Calculated mean nearest-neighbour distance, density and formation energy of crystals of space group Pmm2 that contain antimony

Consider 9 crystals of space group Pmm2 that contain antimony. For each of them, mean nearest-neighbour distance, density and formation energy were calculated with r2SCAN, using GPAW 26.7.0, and the results are collected in the table.

| crystal | mean nearest-neighbour distance (Å) | density (g/cm³) | formation energy (eV/atom) |
|---|---|---|---|
| Ag12Sn3Sb | 2.951 | 9.674 | 0.0256 |
| Cu12Sn3Sb | 2.621 | 9.052 | 0.0386 |
| Ga2In2Sb3As | 2.651 | 5.577 | -0.2582 |
| GaInSbAs | 2.589 | 5.536 | -0.2905 |
| In4Sb3P | 2.698 | 5.487 | -0.2557 |
| Ga4SbAs3 | 2.483 | 5.350 | -0.3823 |
| AlGa3SbAs3 | 2.484 | 4.983 | -0.4250 |
| Al2In2Sb3As | 2.654 | 4.966 | -0.3002 |
| Al4Sb3P | 2.530 | 3.890 | -0.3550 |

Density and formation energy tend to move together here, a higher density mostly coming with a higher formation energy. Compare Ga4SbAs3 with Al2In2Sb3As. With 5.350 g/cm³ against 4.966 g/cm³, Ga4SbAs3 has the higher density, and still its formation energy is lower: -0.3823 eV/atom against -0.3002 eV/atom. Likewise, compare AlGa3SbAs3 with Al4Sb3P. The density of AlGa3SbAs3 is higher (4.983 g/cm³ versus 3.890 g/cm³), and still its formation energy of -0.4250 eV/atom is lower than that of Al4Sb3P, which is -0.3550 eV/atom.